We calculate the maximum shift of a host atom, outward shift of the neighbours and defect formation energy of 10 gallium vacancies with PET-OMat-S+D3(BJ), using UPET, and collect the results in the table below.

```
crystal      crystal structure                                                                                 defect  max. shift of a host atom (Å)  mean outward shift of neighbours (Å)  defect formation energy (eV)
GaIn2N3                   P3m1                                             Ga vacancy (site 1 of 2), cell of 35 atoms                            0.6                                   0.5                          6.40
AlGaInP3                    C2                                             Ga vacancy (site 1 of 2), cell of 35 atoms                            0.7                                  -0.3                          4.20
GaAlAs2                     C2                                             Ga vacancy (site 2 of 2), cell of 35 atoms                            0.3                                  -0.3                          3.42
GaAlP2                     R3m                                                           Ga vacancy, cell of 27 atoms                            0.7                                   0.0                          3.10
Ga5As4P                    R3m                                             Ga vacancy (site 2 of 5), cell of 29 atoms                            0.3                                  -0.3                          2.95
Ga2TeSe                  P-6m2                                   Ga vacancy (next to 1 Ga and 3 Se), cell of 31 atoms                            0.5                                  -0.1                          2.47
Ga2In2TeSe3               P3m1     Ga vacancy (site 2 of 2), −3% biaxial strain in the (0001) plane, cell of 31 atoms                            1.2                                  -0.6                          1.88
Ga3InTe4                  P3m1                                             Ga vacancy (site 2 of 3), cell of 31 atoms                            1.3                                  -0.5                          1.82
GaIn3Te2Se2               P3m1                                                           Ga vacancy, cell of 31 atoms                            1.1                                  -0.6                          1.76
GaSe                     P-6m2  Ga vacancy (site 2 of 2), −0.75% biaxial strain in the (0001) plane, cell of 31 atoms                            0.9                                  -0.5                          1.17
```

Crystals that contain tellurium, 4 in number, reach a mean maximum shift of a host atom of 1.0 Å, while the others reach 0.6 Å. The data show a broad trend in which the maximum shift of a host atom is smaller where the outward shift of the neighbours is larger. Compared with the Ga vacancy in GaAlAs2, the Ga vacancy in GaAlP2 has a larger outward shift of the neighbours (0.0 Å against -0.3 Å) but a larger maximum shift of a host atom (0.7 Å against 0.3 Å), contrary to the trend.